# Calculated density and elastic constant C44 of crystals that contain nickel

Here we collect calculated values of the density and elastic constant C44 for 6 crystals that contain nickel. Every value comes from LDA calculations run in SIESTA 5.4.2.

```
crystal   structure  density (g/cm³)  C44 (GPa)
NiRu         P4/mmm           11.403      204.9
NiPd3    Cu3Au type           11.856      102.4
Al2NiRu      P4/mmm            7.267      125.3
Al2NiCu      P4/mmm            6.152      133.9
Ni3Pt    Cu3Au type           13.643      158.9
AlNi      CsCl type            6.248      136.7
```

We find no clear pattern linking the density to the elastic constant C44 in this set. Of the crystals listed, Ni3Pt has the highest density (13.643 g/cm³) and Al2NiCu the lowest (6.152 g/cm³). Of the crystals in the table, 3 contain aluminium. Their density averages 6.556 g/cm³, against 12.301 g/cm³ for the others.